This file covers 13 crystals that contain cobalt. Their maximum atomic spin moment and Fermi velocity are results of calculations with MS2 in GPAW 26.7.0, not measured values. The crystal structures were relaxed beforehand with PBEsol. Mean atomic masses are derived from the formulas and do not depend on the calculations.

```
crystal     structure  max. spin moment of an atom (μB)  mean atomic mass (u)  mean Fermi velocity (×10⁵ m/s)
AlCo             R-3m                              1.28                 42.96                             4.2
CoNi3            Cmmm                              1.70                 58.75                             5.7
CoMoSi   half-Heusler                              0.38                 60.99                             2.1
CoNiCu2          Pmmm                              1.85                 61.18                             3.8
CoNiCu2          P4mm                              1.75                 61.18                             4.1
CoCu3            Cmmm                              1.81                 62.39                             5.3
CoGe        CsCl type                              0.92                 65.78                             8.1
Co3Rh           P-6m2                              1.91                 69.93                             3.2
FeCo2Pd        P4/mmm                              2.95                 70.03                             4.6
Co3Pd           P-6m2                              1.89                 70.80                             4.4
CoPd             Pmma                              2.02                 82.68                             4.1
CoPt           P4/mmm                              1.96                127.01                             5.1
CoPt        CsCl type                              2.02                127.01                             2.0
```

FeCo2Pd shows the largest maximum atomic spin moment in the set, 2.95 μB, while CoMoSi shows the smallest, 0.38 μB. The mean atomic mass and the maximum atomic spin moment broadly increase together: where the mean atomic mass is higher, the maximum atomic spin moment is usually larger.

One case that departs from this is CoPt (P4/mmm), whose mean atomic mass of 127.01 u exceeds the 70.03 u of FeCo2Pd, while its maximum atomic spin moment of 1.96 μB is smaller than the 2.95 μB of FeCo2Pd. A second departure from the tendency appears in the comparison of CoGe with CoNiCu2 (Pmmm). Here CoGe has the higher mean atomic mass (65.78 u versus 61.18 u), whereas its maximum atomic spin moment, 0.92 μB, is smaller than the 1.85 μB computed for CoNiCu2 (Pmmm). Although their mean atomic mass is almost equal, 60.99 u for CoMoSi and 61.18 u for CoNiCu2 (Pmmm), the maximum atomic spin moment differs markedly: 0.38 μB against 1.85 μB.